Progress table: ionisation energy and minimum direct gap of films with (010) faces

Below are the ionisation energy and minimum direct gap for 10 films with (010) faces. I obtained every value from PBEsol calculations run in GPAW 26.7.0. The starting point was a set of structures relaxed earlier with PBE.

| crystal | crystal structure | film | ionisation energy (eV) | minimum direct gap (eV) |
|---|---|---|---|---|
| Ge2Sb2Te5(010) | Cm | 6.1 Å | 4.5 | 0.757 |
| AlBN2(010) | Cm | 4.0 Å | 4.8 | 1.113 |
| Ga2InAs3(010) | Imm2 | 12.5 Å | 4.8 | 0.702 |
| AlIn2As3(010) | Cc | 19.2 Å | 4.9 | 0.665 |
| Al2GaAsP2(010) | Imm2 | 11.8 Å | 5.3 | 1.593 |
| Al2GaInP4(010) | Cm | 9.9 Å | 5.4 | 1.316 |
| Cd4Te3Se(010) | Cm | 11.5 Å | 5.5 | 1.296 |
| AlGa2InP4(010) | Cm | 5.9 Å | 5.7 | 1.140 |
| Zn2SeS(010) | Pmc2_1 | 13.7 Å | 5.8 | 1.607 |
| TiGeO4(010) | Cmmm | 6.5 Å | 7.9 | 1.634 |

As far as I can see, the ionisation energy tends to follow the minimum direct gap: where the minimum direct gap is larger, the ionisation energy is usually higher too. The trend does not hold for Al2GaAsP2(010) and AlGa2InP4(010). Although the minimum direct gap of Al2GaAsP2(010) is larger (1.593 eV compared with 1.140 eV), its ionisation energy of 5.3 eV is lower than the 5.7 eV of AlGa2InP4(010). Ge2Sb2Te5(010) and AlIn2As3(010) break the tendency as well. In my results Ge2Sb2Te5(010) has the larger minimum direct gap, 0.757 eV against 0.665 eV for AlIn2As3(010), while its ionisation energy of 4.5 eV is lower than the 4.9 eV I obtained for AlIn2As3(010). Of the crystals in the table, TiGeO4(010) has the largest minimum direct gap (1.634 eV) and AlIn2As3(010) the smallest minimum direct gap (0.665 eV).